Calculated electron affinity and ionisation energy of films with (010) faces

Calculations with PW91, performed in GPAW 26.7.0, provide the electron affinity and ionisation energy of the 8 films with (010) faces shown below. Structural relaxation preceded the calculations and was carried out with PBEsol.

| crystal | crystal structure | film | electron affinity (eV) | ionisation energy (eV) |
|---|---|---|---|---|
| Nb2O5(010) | Pmmn | 6.4 Å | 4.206 | 5.8 |
| GeSnO4(010) | Cmmm | 13.1 Å | 6.504 | 7.4 |
| Si3Ge2Sn(010) | Imm2 | 4.0 Å, H-capped | 3.289 | 4.8 |
| SnSiO4(010) | Cmmm | 12.9 Å | 5.783 | 7.2 |
| GaAlP2(010) | Pmc2_1 | 13.3 Å | 3.839 | 5.5 |
| Si5Sn(010) | Imm2 | 11.9 Å, H-capped | 3.747 | 4.4 |
| Nb2AsP(010) | Imm2 | 3.4 Å | 4.835 | 4.9 |
| OsSe2(010) | Pnnm | 11.9 Å | 4.887 | 4.9 |

- In most cases, a crystal with a larger electron affinity than another also has the higher ionisation energy of the two.
- Against this tendency, the ionisation energy of OsSe2(010) is lower than that of Nb2O5(010), 4.9 eV as opposed to 5.8 eV, even though OsSe2(010) has the larger electron affinity of the two (4.887 eV as opposed to 4.206 eV).
- The highest ionisation energy belongs to GeSnO4(010) (7.4 eV), the lowest to Si5Sn(010) (4.4 eV).
- A mean ionisation energy of 6.8 eV is found for the 3 crystals that contain oxygen, against 4.9 eV for all others in the table.